This table gives calculated lattice parameter a and lattice parameter b for 7 crystals of space group F222 that contain aluminium. The method is PBE, and the program is GPAW. The column of mean atomic masses is derived from the formulas rather than computed.

```
crystal    a (Å)  mean atomic mass (u)  b (Å)
Al4WMo      4.96                    65  8.346
TiAl4W      5.02                    57  8.394
TiAl4Mo     5.03                    42  8.372
NbAl4Mo     5.04                    49  8.433
TiNbAl4     5.18                    41  8.351
HfVAl2Sb2   5.35                    88  9.133
ScVAl2Sb2   5.37                    66  9.168
```

The lattice parameter a ranges from 4.96 Å for Al4WMo to 5.37 Å for ScVAl2Sb2. Crystals with a larger lattice parameter b mostly have a larger lattice parameter a as well. The tendency does not hold for TiAl4W and TiNbAl4. The lattice parameter b of TiAl4W is larger (8.394 Å against 8.351 Å), but its lattice parameter a is smaller (5.02 Å against 5.18 Å). For the lattice parameter a, the mean is 5.01 Å over the 3 crystals that contain molybdenum and 5.23 Å over all others.